## Calculated estimated Vickers hardness and longitudinal speed of sound for crystals that contain phosphorus

We calculated the estimated Vickers hardness and longitudinal speed of sound of 11 crystals that contain phosphorus with PET-MAD-S 1.6+D3(BJ), using UPET. The results are collected in the table.

| crystal | structure | estimated Vickers hardness (GPa) | longitudinal speed of sound (km/s) |
|---|---|---|---|
| Al4AsP3 | Pm | 7 | 7.200 |
| Al4AsP3 | P-43m | 7 | 7.127 |
| Ga3SbAsP | P3m1 | 6 | 4.736 |
| GaIn2SbP2 | P3m1 | 4 | 4.423 |
| Ga2In2Sb2AsP | P1 | 5 | 4.185 |
| Ga2In2SbAs2P | C2 | 5 | 4.360 |
| Al2PN | Pmc2_1 | 11 | 9.108 |
| AlGa3In3P7 | R3m | 6 | 5.468 |
| In4SbAs2P | Cm | 4 | 4.008 |
| Ga4SbAs2P | Cm | 6 | 4.759 |
| Al2In2SbAs2P | Pm | 5 | 4.659 |

The longitudinal speed of sound was highest for Al2PN (9.108 km/s) and lowest for In4SbAs2P (4.008 km/s). On the whole, the longitudinal speed of sound tended to be higher where the estimated Vickers hardness was higher. The trend did not hold for Ga2In2Sb2AsP and GaIn2SbP2: Ga2In2Sb2AsP had the higher estimated Vickers hardness (5 GPa, against 4 GPa for GaIn2SbP2), but its longitudinal speed of sound, 4.185 km/s, was lower than that of GaIn2SbP2, 4.423 km/s. For the 7 crystals that contain antimony, the mean longitudinal speed of sound came to 4.447 km/s, compared with 7.226 km/s for the others.

Whether all of these crystals can actually be made was not shown by the calculations, and some exist only on paper.